Computed mean nearest-neighbour distances of crystals that contain antimony

This table gives calculated values of the mean nearest-neighbour distances for 9 crystals that contain antimony. The calculations used PBE+D2 and were carried out in Quantum ESPRESSO 7.5. The mean atomic mass given in the table is not a result of the calculations. It follows directly from the chemical formula.

<table>
<tr><th>crystal</th><th>mean nearest-neighbour distance (Å)</th><th>mean atomic mass (u)</th></tr>
<tr><td>SbTe (P-3m1)</td><td>3.01</td><td>125</td></tr>
<tr><td>Sb2Se3 (R-3m)</td><td>2.84</td><td>96</td></tr>
<tr><td>Al2SbAs (R3m)</td><td>2.50</td><td>63</td></tr>
<tr><td>GaIn2Sb2As (Imm2)</td><td>2.59</td><td>103</td></tr>
<tr><td>Sb2Te3 (R-3m)</td><td>3.03</td><td>125</td></tr>
<tr><td>Al3SbAs2 (P3m1)</td><td>2.48</td><td>59</td></tr>
<tr><td>SbTe (P6_3/mmc)</td><td>3.04</td><td>125</td></tr>
<tr><td>Ni2SbAs (P-6m2)</td><td>2.47</td><td>79</td></tr>
<tr><td>Mg3Sb2 (P-3m1)</td><td>2.88</td><td>63</td></tr>
</table>

The table shows a tendency for the mean nearest-neighbour distance to increase along with the mean atomic mass, such that crystals with a higher mean atomic mass mostly have a larger mean nearest-neighbour distance. GaIn2Sb2As and Mg3Sb2 do not follow the tendency. The mean atomic mass is 103 u for GaIn2Sb2As and 63 u for Mg3Sb2, so higher for GaIn2Sb2As, while the mean nearest-neighbour distance of GaIn2Sb2As (2.59 Å) is smaller than that of Mg3Sb2 (2.88 Å). The largest mean nearest-neighbour distance in the table belongs to SbTe (P6_3/mmc), with 3.04 Å. The smallest mean nearest-neighbour distance is that of Ni2SbAs, with 2.47 Å.